**Formation energy and net spin moment per atom for a set of crystals of three elements**

Using GPAW with PBEsol, we calculated the formation energy and net spin moment per atom of 7 crystals of three elements. The results are tabulated here. The mean atomic mass is not a calculated result but follows from the formula.

| crystal | structure | mean atomic mass (u) | formation energy (eV/atom) | net moment per atom (μB) |
|---|---|---|---|---|
| TiFeO3 | R3c | 30 | -2.217 | 0.800 |
| MnAl4Ni3 | P4/mmm | 42 | -0.560 | 0.241 |
| Mn2ZnS3 | C2/m | 45 | -0.446 | 1.472 |
| Fe5Co4Ni | R-3m | 57 | 0.001 | 2.104 |
| FeNi3Pd2 | P4mm | 74 | 0.022 | 0.891 |
| Co2NiIr | P2_1/m | 92 | 0.040 | 0.969 |
| Mn2InSb | P-6m2 | 87 | 0.063 | 1.113 |

Crystals with a higher formation energy tend to have a higher mean atomic mass as well. For Mn2InSb and Co2NiIr, the trend is reversed: 0.063 eV/atom against 0.040 eV/atom in formation energy, but 87 u against 92 u in mean atomic mass, so the mean atomic mass of Mn2InSb is lower. Formation energies range from -2.217 eV/atom for TiFeO3 to 0.063 eV/atom for Mn2InSb. Among the 4 crystals that contain nickel, the mean formation energy is -0.124 eV/atom. For all others it is -0.867 eV/atom.